# Films with (11-20) faces and their calculated mean nearest-neighbour distance and surface energy

This table covers 10 films with (11-20) faces. For each crystal it gives the mean nearest-neighbour distance and surface energy. The values come from calculations with PET-OMat-S, run in UPET 0.3.1.

| crystal | crystal structure | film | mean nearest-neighbour distance (Å) | surface energy (J/m²) |
|---|---|---|---|---|
| ZnSiN2(11-20) | R3m | 9.2 Å | 1.772 | 1.01 |
| MgBC(11-20) | P-6m2 | 10.0 Å | 1.874 | 1.34 |
| Si2PbC3(11-20) | P3m1 | 9.9 Å | 1.883 | 0.61 |
| Ce2SO2(11-20) | P-3m1 | 3.9 Å | 2.320 | 0.79 |
| Co2NiSiGe(11-20) | P3m1 | 3.8 Å | 2.329 | 1.58 |
| In3AsPN(11-20) | P3m1 | 6.0 Å | 2.370 | 0.46 |
| Ag2BrCl(11-20) | R-3m | 4.1 Å | 2.405 | 0.04 |
| Ni2Pd(11-20) | P-3m1 | 4.0 Å | 2.414 | 1.86 |
| AlIn2Sb3(11-20) | P3m1 | 4.5 Å | 2.743 | 0.33 |
| YSc(11-20) | WC type | 6.9 Å | 3.251 | 0.98 |

No clear link between the surface energy and the mean nearest-neighbour distance appears in this table.